**Calculated distance to the site's neighbours, maximum gap near the Fermi level and maximum atomic spin moment of fluorine-doped crystals**

I calculated distance to the site's neighbours, maximum gap near the Fermi level and maximum atomic spin moment for 14 fluorine-doped crystals with r2SCAN, using the unnamed plane-wave code. The results are collected in the table below.

| crystal | crystal structure | defect | mean distance to neighbours (Å) | max. gap near the Fermi level (eV) | max. spin moment of an atom (μB) |
|---|---|---|---|---|---|
| BaO2 | Pnma | F-doped, cell of 24 atoms | 2.55 | 3.52 | 0.3 |
| MgSc2GeO6 | P2_1/c | F-doped, cell of 40 atoms | 2.20 | 3.50 | 0.1 |
| Nb2Cu3O8 | P-1 | F-doped, cell of 26 atoms | 2.22 | 1.16 | 0.7 |
| CaSeO4 | I4_1/a | F-doped, cell of 24 atoms | 2.21 | 2.82 | 0.2 |
| TiO2 | P3_121 | F-doped, cell of 27 atoms | 1.94 | 3.79 | 0.2 |
| BaBe3O4 | P-62c | F-doped, cell of 64 atoms | 1.80 | 3.79 | 0.0 |
| Ba2LaRuO6 | R-3 | F-doped, cell of 30 atoms | 2.17 | 0.90 | 1.7 |
| CrIn2TeO8 | Cmmm | F-doped, cell of 24 atoms | 2.01 | 0.61 | 2.5 |
| Ta2VO6 | P4_2/mnm | F-doped, cell of 36 atoms | 2.19 | 0.28 | 2.2 |
| Na2SO4 | Fddd | F-doped, cell of 28 atoms | 2.15 | 3.03 | 0.1 |
| LuScSi2O7 | C2 | F-doped, cell of 33 atoms | 1.68 | 4.94 | 0.3 |
| MgCr2O4 | I4_1/amd | F-doped, cell of 28 atoms | 2.15 | 1.49 | 2.7 |
| ZrHf3O8 | P2/m | F-doped, cell of 24 atoms | 2.27 | 3.62 | 0.2 |
| TiNiO3 | R-3 | F-doped, cell of 40 atoms | 2.15 | 1.93 | 1.6 |

I find the largest maximum gap near the Fermi level for F-doped LuScSi2O7 (4.94 eV) and the smallest for F-doped Ta2VO6 (0.28 eV). Sorting by maximum gap near the Fermi level shows a tendency: the crystals with a larger maximum gap near the Fermi level mostly have a smaller maximum atomic spin moment. F-doped LuScSi2O7 and F-doped MgSc2GeO6 are an exception. F-doped LuScSi2O7 has the larger maximum gap near the Fermi level (4.94 eV against 3.50 eV). Yet its maximum atomic spin moment is larger, at 0.3 μB against 0.1 μB.